## Density, lattice parameter c and density of states near the Fermi level for a set of crystals of space group P6/mmm that contain copper

For 6 crystals of space group P6/mmm that contain copper, the density, lattice parameter c and density of states near the Fermi level were calculated with PBE, using VASP, and the results are collected in the following table.

```
crystal   density (g/cm³)   c (Å)  DOS within 0.2 eV of the Fermi level (states/eV per atom)
LaCu5               7.858  4.1334                                                       0.68
LaCu2               7.018  3.8461                                                       0.65
LaCu3Sn2            7.672  4.1749                                                       0.51
SrCu5               6.857  4.0280                                                       0.47
CaCu5               6.433  4.0477                                                       0.42
CuGe                6.934  4.2043                                                       0.41
```

The density of states near the Fermi level ranges from 0.41 states/eV per atom for CuGe to 0.68 states/eV per atom for LaCu5. As a rule, though with some exceptions, the crystals with a higher density of states near the Fermi level are also those with a higher density. LaCu2 departs from this trend. Its density of states near the Fermi level is higher than that of LaCu3Sn2 (0.65 states/eV per atom against 0.51 states/eV per atom), yet its density is lower (7.018 g/cm³ against 7.672 g/cm³). Of the crystals in the table, 3 contain lanthanum. Their mean density of states near the Fermi level is 0.61 states/eV per atom, while that of the remaining crystals is 0.43 states/eV per atom. The densities obtained with PBE are usually slightly too low, since the method tends to give slightly larger volumes than measured.